The table below lists the density of states near the Fermi level, degree of spin polarisation near the Fermi level and net spin moment per atom of 8 crystals that contain iron, as they were calculated with PBE in SIESTA.

| crystal | structure | DOS within 0.2 eV of the Fermi level (states/eV per atom) | degree of spin polarisation (%) | net moment per atom (μB) |
|---|---|---|---|---|
| Fe2CoPd | I4/mmm | 0.936 | 70 | 1.89 |
| Fe2CoNi | Imm2 | 0.975 | 65 | 1.84 |
| FeRu2Si | Heusler | 0.592 | 64 | 0.98 |
| MnFePt6 | P4/mmm | 0.806 | 4 | 1.11 |
| LaFeO3 | Imma | 0.487 | 43 | 0.74 |
| Fe3Pd2 | P4/mmm | 0.740 | 59 | 1.87 |
| LiFeH4 | Cmmm | 0.450 | 87 | 0.29 |
| FePd | R-3m | 0.932 | 71 | 1.64 |

The values of the density of states near the Fermi level spanned the range between LiFeH4, with 0.450 states/eV per atom, and Fe2CoNi, with 0.975 states/eV per atom. The density of states near the Fermi level and the net spin moment per atom went largely together: a higher density of states near the Fermi level usually came with a larger net spin moment per atom. One exception was FePd: its density of states near the Fermi level was higher than that of Fe3Pd2 (0.932 states/eV per atom against 0.740 states/eV per atom), yet its net spin moment per atom, 1.64 μB, was smaller than the 1.87 μB of Fe3Pd2. For the 3 crystals that contain palladium, the mean density of states near the Fermi level was 0.869 states/eV per atom. For the rest of the table it was 0.662 states/eV per atom.